Calculated defect formation energy and gap between filled and empty levels (method PBE, code VASP) are tabulated for 10 point defects in crystals that contain oxygen.

\begin{tabular}{lrrrr}
\hline
crystal & crystal structure & defect & defect formation energy (eV) & gap between filled and empty levels (eV) \\
\hline
ZrO2 & Pbcn & O vacancy, cell of 23 atoms & 1.4 & 1.1 \\
LaAlO3 & Imma & O vacancy (site 1 of 2), cell of 39 atoms & 6.2 & 1.4 \\
MgCdSn2O6 & R3 & Cd vacancy, cell of 39 atoms & 5.4 & 0.0 \\
GaInCu2O4 & P-6m2 & Cu-on-In antisite, cell of 48 atoms & 2.3 & 0.3 \\
YAlO3 & R32 & Y vacancy, cell of 39 atoms & 10.5 & 0.1 \\
MgNiO2 & R-3m & Mg vacancy, cell of 27 atoms & 4.7 & 0.0 \\
In2SiGeO7 & Cm & Cu interstitial, cell of 34 atoms & 2.8 & 0.0 \\
Ag2O3 & Fdd2 & O vacancy (3-fold site), cell of 29 atoms & 1.0 & 0.0 \\
ZrTiPb2O6 & I4mm & Zr interstitial, cell of 31 atoms & 1.1 & 0.4 \\
ZrHfSi2O8 & I-4 & Si vacancy (site 2 of 2), cell of 59 atoms & 13.6 & 0.5 \\
\hline
\end{tabular}

No systematic dependence of the gap between filled and empty levels on the defect formation energy is apparent.

Charge state: neutral. Reservoir for exchanged atoms: the pure elements.